# Calculated layer spacing, energy above the bulk and mean nearest-neighbour distance for sheets that contain selenium

Calculated with SevenNet-0+D3(BJ) in SevenNet, the layer spacing, energy above the bulk and mean nearest-neighbour distance of 10 sheets that contain selenium are listed here.

| crystal | form | layer spacing (Å) | energy above the bulk (J/m²) | mean nearest-neighbour distance (Å) |
|---|---|---|---|---|
| Hf4Se3S5 | 3 layers | 5.85 | 0.44 | 2.566 |
| Ga3InSe4 | 2 layers | 8.21 | 0.30 | 2.491 |
| PtSnSe2S2 | 2 layers | 5.34 | 0.41 | 2.481 |
| WMoSe4 | 4 layers | 6.41 | 0.57 | 2.532 |
| HfSeS | 4 layers | 5.92 | 0.44 | 2.582 |
| Sb2Te2Se | 3 layers | 9.82 | 0.48 | 2.952 |
| GaSe | 3 layers | 8.05 | 0.32 | 2.460 |
| GaTlSeS | 2 layers | 7.87 | 0.43 | 2.528 |
| GeAsSe | 2 layers | 5.91 | 0.35 | 2.410 |
| BiSbTeSe2 | 2 layers | 9.60 | 0.47 | 2.899 |

Mean nearest-neighbour distance and energy above the bulk tend to rise together in this table. Ga3InSe4 and GeAsSe go against this tendency. The mean nearest-neighbour distance of Ga3InSe4 is 2.491 Å and that of GeAsSe is 2.410 Å, but the energy above the bulk of Ga3InSe4, 0.30 J/m², is lower than that of GeAsSe, 0.35 J/m².